# Longitudinal speed of sound, mean nearest-neighbour distance and transverse speed of sound of crystals of space group P-43m

For 15 crystals of space group P-43m we compute the longitudinal speed of sound, mean nearest-neighbour distance and transverse speed of sound with PET-MAD-S 1.6, using UPET, and collect the results in the table below.

| crystal | longitudinal speed of sound (km/s) | mean nearest-neighbour distance (Å) | transverse speed of sound (km/s) |
|---|---|---|---|
| Hg4SeS3 | 3.0 | 2.5893 | 1.3 |
| Mg4CuAu3Sn4 | 3.9 | 2.7154 | 2.1 |
| Li3NbS4 | 3.0 | 2.3757 | 1.4 |
| Si5Sn3 | 5.3 | 2.4749 | 3.0 |
| Cu4SnP4 | 4.7 | 2.3077 | 1.9 |
| Si4Ge3C | 6.9 | 2.1369 | 4.1 |
| LiBF4 | 5.2 | 1.4957 | 2.9 |
| In4AsP3 | 4.5 | 2.5715 | 2.4 |
| GaB3P4 | 9.2 | 2.0463 | 5.7 |
| Ga3InN4 | 6.8 | 1.9850 | 3.8 |
| Ga4AsP3 | 5.5 | 2.3773 | 3.2 |
| GaIn3As4 | 4.2 | 2.5440 | 2.3 |
| AlIn3As4 | 4.3 | 2.5384 | 2.3 |
| Al4AsP3 | 7.1 | 2.3872 | 4.1 |
| Li4Zn4Sb3P | 4.4 | 2.5847 | 2.7 |

We see a steady fall in the longitudinal speed of sound when a single element moves down its group: Al4AsP3 7.1 km/s, Ga4AsP3 5.5 km/s, In4AsP3 4.5 km/s. A higher transverse speed of sound tends to go with a higher longitudinal speed of sound in this table. One exception concerns GaIn3As4 and Cu4SnP4: GaIn3As4 has the higher transverse speed of sound, 2.3 km/s compared with 1.9 km/s, but its longitudinal speed of sound, 4.2 km/s, is lower than the 4.7 km/s of Cu4SnP4. A mean longitudinal speed of sound of 6.4 km/s characterizes the 4 crystals that contain gallium, compared with 4.8 km/s for the others.